**Crystals of space group P-6m2: mean nearest-neighbour distance, density and formation energy**

Calculated data: mean nearest-neighbour distance, density and formation energy of 14 crystals of space group P-6m2. Method: AM05. Program: SIESTA. Mean atomic mass comes from the formula alone, not from the calculations.

| crystal | mean nearest-neighbour distance (Å) | density (g/cm³) | formation energy (eV/atom) | mean atomic mass (u) |
|---|---|---|---|---|
| Ba6LiBiN2 | 2.92 | 5.0 | -0.68 | 106.79 |
| InAg2Au | 2.89 | 11.9 | 0.02 | 131.88 |
| InAg9Sn2 | 2.88 | 9.8 | 0.07 | 110.26 |
| GaAg2Au | 2.81 | 12.0 | -0.05 | 120.61 |
| ZrW9 | 2.77 | 17.5 | 0.53 | 174.58 |
| InCu9Sn2 | 2.56 | 8.7 | 0.34 | 77.01 |
| Cu2SeS | 2.49 | 6.3 | 0.00 | 59.53 |
| Pd3Si2 | 2.49 | 8.2 | -0.43 | 75.09 |
| Ta2NbCN2 | 2.21 | 12.7 | -1.12 | 82.47 |
| TaNbN2 | 2.21 | 11.8 | -1.50 | 75.47 |
| ScV2IN2 | 2.14 | 6.1 | -0.90 | 50.29 |
| ScV2N2Cl | 2.07 | 4.9 | -1.26 | 35.05 |
| ScAlBi2O6 | 2.06 | 7.0 | -2.18 | 58.59 |
| MgCuO2 | 2.02 | 4.5 | -1.54 | 29.96 |

Mean nearest-neighbour distance and formation energy tend to rise together. Where the mean nearest-neighbour distance is larger, the formation energy is mostly higher. Ba6LiBiN2 goes against this: its mean nearest-neighbour distance is larger than that of InCu9Sn2 (2.92 Å against 2.56 Å), yet its formation energy is lower (-0.68 eV/atom against 0.34 eV/atom).

InAg2Au and ZrW9 also break the trend. InAg2Au has the larger mean nearest-neighbour distance (2.89 Å against 2.77 Å), but its formation energy of 0.02 eV/atom is lower than the 0.53 eV/atom of ZrW9. Split the table by whether the crystals contain scandium. The 3 that do have a mean formation energy of -1.45 eV/atom. The others average -0.40 eV/atom. The highest formation energy is that of ZrW9, at 0.53 eV/atom. The lowest formation energy is that of ScAlBi2O6, at -2.18 eV/atom.